The table lists the electron affinity, minimum direct gap and ionisation energy of 7 films that contain phosphorus, calculated with PBE+D3(BJ) in SIESTA. All values refer to crystal structures that had been relaxed with r2SCAN in an earlier step.

| crystal | crystal structure | film | electron affinity (eV) | minimum direct gap (eV) | ionisation energy (eV) |
|---|---|---|---|---|---|
| In5Sb2AsP2(010) | Cm | 8.7 Å | 3.647 | 1.101 | 4.7 |
| CsCd4P3(11-20) | R-3m | 6.5 Å | 3.461 | 0.354 | 3.8 |
| In3AsP2(11-20) | P3m1 | 8.5 Å | 3.699 | 1.298 | 5.0 |
| Al2AsP(11-20) | R3m | 5.9 Å | 4.897 | 0.338 | 5.2 |
| Ga6Sb2AsP3(100) | C2 | 6.1 Å | 4.529 | 0.507 | 5.0 |
| InB3Sb2P2(11-20) | R3m | 7.4 Å | 4.254 | 0.883 | 4.9 |
| MgGeP2(010) | Pna2_1 | 16.3 Å | 3.837 | 1.674 | 5.2 |

A higher ionisation energy is, for most entries, accompanied by a larger electron affinity. MgGeP2(010) and Ga6Sb2AsP3(100) run counter to this tendency. With 5.2 eV, MgGeP2(010) has a higher ionisation energy than Ga6Sb2AsP3(100) with 5.0 eV, but a smaller electron affinity: 3.837 eV compared with 4.529 eV.